For 8 crystals that contain lead we calculated the density, mean nearest-neighbour distance and density of states near the Fermi level with rev-vdW-DF2, using CP2K. The results are collected in the table below. Do not count the mean atomic mass among the computed results. It is fixed by the formula.

\begin{tabular}{lrrrrr}
\hline
crystal & structure & density (g/cm³) & mean atomic mass (u) & mean nearest-neighbour distance (Å) & DOS within 0.2 eV of the Fermi level (states/eV per atom) \\
\hline
LaPb3 & Cu3Au type & 10.07 & 190.1 & 3.539 & 0.59 \\
AuSn2Pb2 & Ccc2 & 9.64 & 169.8 & 2.980 & 0.53 \\
LaAlPb & I4\_1md & 7.25 & 124.4 & 2.953 & 0.41 \\
Lu3PbC & Pm-3m & 11.56 & 148.8 & 2.570 & 0.43 \\
Ta2PbS6 & C2/m & 6.83 & 84.6 & 2.532 & 0.26 \\
GeSnPbC & P3m1 & 7.07 & 102.6 & 2.492 & 0.31 \\
GePb5C4 & P3m1 & 8.59 & 115.7 & 2.395 & 0.21 \\
TiNbPb2O6 & P4/mmm & 8.22 & 65.1 & 2.162 & 0.24 \\
\hline
\end{tabular}

- In most rows, a higher density of states near the Fermi level is paired with a larger mean nearest-neighbour distance. Treat this as a tendency, not a rule.
- Lu3PbC and LaAlPb go against this tendency. The density of states near the Fermi level of Lu3PbC (0.43 states/eV per atom) is higher than that of LaAlPb (0.41 states/eV per atom), yet its mean nearest-neighbour distance (2.570 Å) is smaller than the mean nearest-neighbour distance of LaAlPb (2.953 Å).
- The largest mean nearest-neighbour distance in the table belongs to LaPb3, and the smallest mean nearest-neighbour distance belongs to TiNbPb2O6.